For 7 films with (100) faces that contain germanium, the mean nearest-neighbour distance and maximum atomic spin moment listed in the table are results of calculations carried out with GPAW at the PBE level.

\begin{tabular}{lrrrr}
\hline
crystal & crystal structure & film & mean nearest-neighbour distance (Å) & max. spin moment of an atom (μB) \\
\hline
CeCu2SiGe(100) & I4mm & 4.1 Å & 2.508 & 0.739 \\
CeCuAgGe2(100) & I-4m2 & 4.2 Å & 2.593 & 0.699 \\
LaMnFeGe2(100) & I-4m2 & 6.2 Å & 2.516 & 2.958 \\
Mn2FeGe(100) & Ama2 & 6.2 Å & 2.496 & 2.621 \\
MnGaGe(100) & P4/nmm & 5.9 Å & 2.519 & 2.855 \\
Mn3Cr2Al5Ge5(100) & – & 10 Å, Cr at the surface & 2.517 & 2.354 \\
CrGeTe2(100) & Pnnm & 10.2 Å & 2.782 & 3.477 \\
\hline
\end{tabular}

- The mean nearest-neighbour distance spans the range from 2.496 Å for Mn2FeGe(100) to 2.782 Å for CrGeTe2(100).
- The maximum atomic spin moments do not follow the mean nearest-neighbour distances in any recognisable way across these crystals.
- CeCu2SiGe(100) and Mn3Cr2Al5Ge5(100) have nearly the same mean nearest-neighbour distance, 2.508 Å and 2.517 Å, but clearly different maximum atomic spin moments, 0.739 μB and 2.354 μB.